## Computed density of states near the Fermi level and work function for films that contain silicon

We calculated the density of states near the Fermi level and work function of 9 films that contain silicon with PBEsol, using SIESTA, and collect the results here. The structures used here come from an earlier relaxation with LDA.

```
crystal	crystal structure	film	DOS within 0.2 eV of the Fermi level (states/eV per atom)	work function (eV)
SrCuAgSi(11-20)	R3m	4.2 Å	0.277	3.197
ScCoSi(010)	Pnma	3.9 Å	0.902	3.216
TiMoSi4(110)	F222	6.0 Å	0.587	4.139
Ni2SiGe(010)	Pmc2_1	5.6 Å	0.615	4.235
ZrTiSi4(010)	Pmmn	7.2 Å	0.356	4.255
Ni2PdPtSi2(11-20)	P3m1	3.9 Å	0.696	4.571
Pd2Si(10-10)	P-62m	11.1 Å	0.250	4.726
SiGe2C(11-20)	R3m	5.3 Å	0.388	4.777
NiSi(100)	Pnma	5.0 Å	0.719	4.802
```

The work function spans from 3.197 eV for SrCuAgSi(11-20) to 4.802 eV for NiSi(100). Across the table, the work function does not follow the density of states near the Fermi level in any obvious way.